**Calculated values of distance to the site's neighbours, substitution energy and change in volume per atom for iodine-doped crystals**

We calculate the distance to the site's neighbours, substitution energy and change in volume per atom of 18 iodine-doped crystals with MACE-MPA-0+D3(BJ) in MACE, and the table below gives the results.

| crystal | crystal structure | defect | mean distance to neighbours (Å) | substitution energy (eV) | change in volume (%) |
|---|---|---|---|---|---|
| ZrHf2Se6 | P-3m1 | I-doped, cell of 36 atoms | 2.95 | 0.066 | 1.9 |
| W4SeS7 | P3m1 | I-doped, cell of 48 atoms | 2.72 | 1.672 | 1.6 |
| W3MoTe2Se6 | Pmm2 | I-doped, cell of 24 atoms | 2.76 | 0.136 | 0.8 |
| Sb2Se3 | Pnma | I-doped, cell of 40 atoms | 3.17 | -0.295 | 1.6 |
| GeS2 | P4_2/nmc | I-doped, cell of 24 atoms | 2.71 | 0.576 | 6.4 |
| CuBiSCl2 | Cmcm | I-doped, cell of 30 atoms | 2.69 | 0.446 | 3.6 |
| ZnHg3Se2S2 | Pmm2 | I-doped, cell of 32 atoms | 3.02 | -0.237 | 2.0 |
| GaTlSeS | P3m1 | I-doped, cell of 32 atoms | 2.77 | 0.075 | -0.1 |
| ZrHfSe4 | P-3m1 | I-doped, cell of 36 atoms | 2.99 | -0.218 | 1.5 |
| As2Te3 | C2/m | I-doped, cell of 30 atoms | 3.20 | -0.445 | 0.7 |
| HfSnSe4 | P-3m1 | I-doped, cell of 24 atoms | 2.98 | 0.089 | 2.2 |
| WTeSe | P6_3mc | I-doped, cell of 24 atoms | 2.78 | 0.080 | 1.2 |
| WSe2 | P6_3/mmc | I-doped, cell of 24 atoms | 2.78 | 0.786 | 2.7 |
| W3MoSe5S3 | P3m1 | I-doped, cell of 36 atoms | 2.73 | 0.986 | 1.4 |
| Zr2Hf3SeS9 | Cm | I-doped, cell of 30 atoms | 2.95 | 0.409 | 3.6 |
| Sn4Se3S5 | Cm | I-doped, cell of 24 atoms | 3.04 | -0.303 | 3.2 |
| WMoSe2S2 | P3m1 | I-doped, cell of 24 atoms | 2.76 | 0.837 | 3.1 |
| Ga4SeS3 | P3m1 | I-doped, cell of 32 atoms | 2.72 | 0.371 | 0.4 |

The distance to the site's neighbours tends to fall as the substitution energy rises: where the substitution energy is higher, the distance to the site's neighbours is mostly smaller. I-doped WSe2 and I-doped Ga4SeS3 go against this tendency: I-doped WSe2 has the higher substitution energy (0.786 eV against 0.371 eV), yet its distance to the site's neighbours is larger, 2.78 Å against 2.72 Å. The comparison of I-doped W3MoSe5S3 with I-doped CuBiSCl2 gives a further exception. Although I-doped W3MoSe5S3 has the higher substitution energy, with 0.986 eV against 0.446 eV, its distance to the site's neighbours (2.73 Å) is larger than the value for I-doped CuBiSCl2 (2.69 Å). The report treats neutral defects and gives their energies for atom exchange with the pure elements.